## Lattice parameter a and effective electron mass across crystals of space group Fm-3m that contain oxygen

Let's start with the table. It has 13 crystals of space group Fm-3m that contain oxygen, and the lattice parameter a and effective electron mass for each come from calculations with PBE in GPAW.

```
crystal,a (Å),electron mass (mₑ)
TaSn2BiO6,8.57,0.313
Na6AgAuO2,9.28,0.213
Ba2ZrSnO6,8.39,0.455
SrSn2PbO6,8.22,0.211
BaSn2PbO6,8.29,0.186
ScPb2BiO6,8.35,0.438
ZrTiGe2O6,8.00,0.284
MgPb2TeO6,8.06,0.463
Ba2TiSnO6,8.20,0.468
TaTlPb2O6,8.41,0.282
Ba2HfPbO6,8.54,0.307
Ba2MgTeO6,8.22,0.329
BaCaHf2O6,8.34,0.506
```

For lattice parameter a, the two ends are Na6AgAuO2 at 9.28 Å and ZrTiGe2O6 at 8.00 Å. For lattice parameter a and effective electron mass, there's no clear pattern across the table. So two crystals can match in lattice parameter a and still differ in effective electron mass: Ba2ZrSnO6 and TaTlPb2O6 have 8.39 Å and 8.41 Å, but 0.455 mₑ and 0.282 mₑ.